## Results for crystals of space group P3m1 that contain carbon: lattice parameter a, density and formation energy

The following table summarises lattice parameter a, density and formation energy for 10 crystals of space group P3m1 that contain carbon. The values were computed in Quantum ESPRESSO at the rev-vdW-DF2 level.

```
crystal	a (Å)	density (g/cm³)	formation energy (eV/atom)
GePb2C	3.6238	8.6	0.9597
Ge2Sn2Pb3C3	3.6693	7.7	0.9402
TaSiSnC	3.1440	8.5	0.4908
NbSiSnC	3.1525	6.3	0.4463
Si2Ge3C3	3.0807	4.5	0.2576
ZrSiSnC	3.2259	5.8	0.2413
Si2GeC	3.0377	4.0	0.1781
Hf2Si4Ge3C3	3.3519	6.2	0.1076
Zr2Si4Ge3C3	3.3653	4.6	0.1009
Si4GeC3	3.0466	3.4	0.0274
```

On the whole, the formation energy is higher where the density is higher, although the tendency is not strict. The tendency does not hold for Hf2Si4Ge3C3 compared with Si2Ge3C3. With density values of 6.2 g/cm³ and 4.5 g/cm³, their formation energies are 0.1076 eV/atom and 0.2576 eV/atom, so the formation energy of Hf2Si4Ge3C3 is lower. Likewise, the tendency is not followed by Zr2Si4Ge3C3 and Si2GeC. A higher density is found for Zr2Si4Ge3C3 than for Si2GeC (4.6 g/cm³ and 4.0 g/cm³, respectively), while the formation energy of Zr2Si4Ge3C3, at 0.1009 eV/atom, is lower than that of Si2GeC, at 0.1781 eV/atom.